This table collects calculated distance to the site's neighbours and change in volume per atom for 14 point defects in crystals that contain scandium. The method throughout is PBE, and the program is the unnamed code.

```
crystal    crystal structure                      defect  mean distance to neighbours (Å)  change in volume (%)
YSc2N3                  Cmcm                     4.17% C                            2.360                 0.435
Na3ScCl6              P2_1/c  In-doped, cell of 40 atoms                            2.555                 0.569
ScAgO2              P6_3/mmc                      25% Mg                            1.992                -0.363
YScCo4B4              P4/mmm  Zr-doped, cell of 40 atoms                            2.851                -1.907
ScGa2N3               P6_3mc  As-doped, cell of 48 atoms                            2.399                 2.849
ScHf3Al12               P4mm  In-doped, cell of 32 atoms                            2.984                 1.276
YSc3AlN5                 R3m   C-doped, cell of 30 atoms                            2.347                 0.745
ScAuSn          half-Heusler                     6.25% Y                            2.899                 0.697
Y3ScCu4                Im-3m  Ca-doped, cell of 32 atoms                            3.157                 1.454
YSc4N5                  C2/m                       10% C                            2.344                 1.138
ScInN2                  R-3m  Ga-doped, cell of 32 atoms                            2.245                -1.541
ScTi3N4                 R-3m                    16.7% Nb                            2.208                 1.539
ScAlN2                  P3m1  Ge-doped, cell of 36 atoms                            2.455                 4.410
Sc2GaInN4               P3m1   O-doped, cell of 32 atoms                            2.196                 0.655
```

The largest distance to the site's neighbours in the table belongs to Ca-doped Y3ScCu4 (3.157 Å). The smallest distance to the site's neighbours belongs to ScAgO2 with 25% Mg (1.992 Å). The distance to the site's neighbours does not follow the change in volume per atom in any clear way across the crystals listed. For the 8 crystals that contain nitrogen, the mean distance to the site's neighbours comes to 2.319 Å. The remaining crystals give a mean of 2.740 Å.